Here we compare 18 crystals that contain potassium. For each one the table gives the elastic constant C12, shear modulus, density and electronic permittivity. The values come from PBE calculations in VASP. Not every crystal here is known to be makeable. These calculations do not settle that, and some crystals exist only on paper.

| crystal | structure | C12 (GPa) | shear modulus (GPa) | density (g/cm³) | electronic relative permittivity |
|---|---|---|---|---|---|
| KTlI2 | P4/mmm | 6.05 | 6.01 | 5.143 | 4.6 |
| KSrBr3 | P4/mbm | 17.14 | 6.97 | 3.045 | 2.7 |
| K6ZnTe4 | P6_3mc | 11.44 | 7.63 | 3.040 | 4.3 |
| RbKGeF6 | P3m1 | 15.74 | 7.75 | 3.532 | 2.0 |
| K4SnS4 | P-43m | 9.80 | 7.80 | 2.352 | 3.6 |
| K8SeS3 | Pm-3m | 10.14 | 9.32 | 1.891 | 3.2 |
| K2NiF6 | Fm-3m | 13.39 | 9.99 | 2.942 | 2.3 |
| Rb2KScH6 | Fm-3m | 8.34 | 12.51 | 2.231 | 3.0 |
| KNaGeF6 | F-43m | 17.46 | 17.28 | 2.901 | 1.9 |
| KScPBr | R3m | 25.89 | 17.65 | 2.980 | 6.0 |
| KCdF3 | cubic perovskite | 30.94 | 20.85 | 3.875 | 2.3 |
| KBiO3 | R-3 | 60.26 | 22.98 | 5.474 | 4.2 |
| KYF4 | R-3m | 44.99 | 26.42 | 3.424 | 2.2 |
| KYS2 | R-3m | 24.37 | 27.87 | 3.047 | 4.8 |
| KZnF3 | cubic perovskite | 47.90 | 32.72 | 3.800 | 2.4 |
| KLaSn2O6 | P4/mmm | 70.99 | 82.31 | 6.118 | 4.7 |
| KLaZr2O6 | P4/mmm | 67.70 | 83.09 | 5.280 | 4.7 |
| KNaTa2O6 | P4/mmm | 75.79 | 114.39 | 6.725 | 5.3 |

The elastic constant C12 and the shear modulus tend to rise together. A higher elastic constant C12 usually goes with a higher shear modulus. Rb2KScH6 has an elastic constant C12 of 8.34 GPa and a shear modulus of 12.51 GPa. KSrBr3 has a higher elastic constant C12, 17.14 GPa. Its shear modulus, 6.97 GPa, is nonetheless lower. This pair goes against the trend. At the top of the shear modulus scale stands KNaTa2O6, with 114.39 GPa. At the bottom stands KTlI2, with 6.01 GPa.